Computed defect formation energy and maximum shift of a host atom across hydrogen interstitials in crystals that contain oxygen

For this exercise we computed the defect formation energy and maximum shift of a host atom of 9 hydrogen interstitials in crystals that contain oxygen with MACE-MPA-0, using MACE 0.3.16, and collected the results in the following table.

```
crystal	crystal structure	defect	defect formation energy (eV)	max. shift of a host atom (Å)
ZnAl2O4	spinel	H interstitial, cell of 29 atoms	2.7	0.0
ZnO	rock salt	H interstitial, cell of 33 atoms	1.4	0.3
MgGeO3	R-3	H interstitial, cell of 41 atoms	0.6	0.3
Hf3TiO8	I-42m	H interstitial, cell of 25 atoms	0.4	0.3
InGaZnO4	R3m	H interstitial, cell of 29 atoms	0.4	0.4
TiSi3O8	C2/m	H interstitial, cell of 37 atoms	0.0	0.2
HfSi2SnO8	Cmm2	H interstitial, cell of 25 atoms	0.0	0.2
AlGa3GeO8	Cm	H interstitial, cell of 27 atoms	-0.1	0.2
Ge4PbO9	C2	H interstitial, cell of 29 atoms	-0.5	0.3
```

For this set of crystals, the defect formation energy neither rises nor falls in any recognisable way with the maximum shift of a host atom. As for the defect formation energy, the two ends of the range are marked by the H interstitial in ZnAl2O4 with 2.7 eV and by the H interstitial in Ge4PbO9 with -0.5 eV.

We treat every defect as neutral and compute its energy for atoms exchanged with the pure elements.